# Crystals of space group P1 that contain selenium: lattice parameter c and lattice parameter b

This table gives 9 crystals of space group P1 that contain selenium and their lattice parameter c and lattice parameter b. All values come from PET-OMAD-S+D3(BJ) calculations run in UPET.

```
crystal       c (Å)  b (Å)
ZnCu2SnSe2S2   6.66   5.46
ZnCu2SnSe3S    6.75   5.52
GaAg2BTe3Se    6.83   6.06
SiGeSe2S2      7.56   6.04
GaAg2BTeSe3    6.40   5.95
Si3GeSe4S4     7.56   5.99
ZnCu2SnSeS3    6.59   5.38
SiGe3Se4S4     7.54   6.09
H2SeO3         5.73   4.96
```

Most crystals with a larger lattice parameter c also show a larger lattice parameter b. The tendency does not hold for ZnCu2SnSe2S2 and GaAg2BTeSe3. The lattice parameter c of ZnCu2SnSe2S2 is larger: 6.66 Å against 6.40 Å. But its lattice parameter b is smaller: 5.46 Å against 5.95 Å. Si3GeSe4S4 and GaAg2BTe3Se likewise depart from the pattern. Although Si3GeSe4S4 has a larger lattice parameter c (7.56 Å versus 6.83 Å), its lattice parameter b is smaller (5.99 Å versus 6.06 Å). The table holds 3 crystals that contain germanium. The mean lattice parameter c is 7.55 Å for these and 6.49 Å for the rest.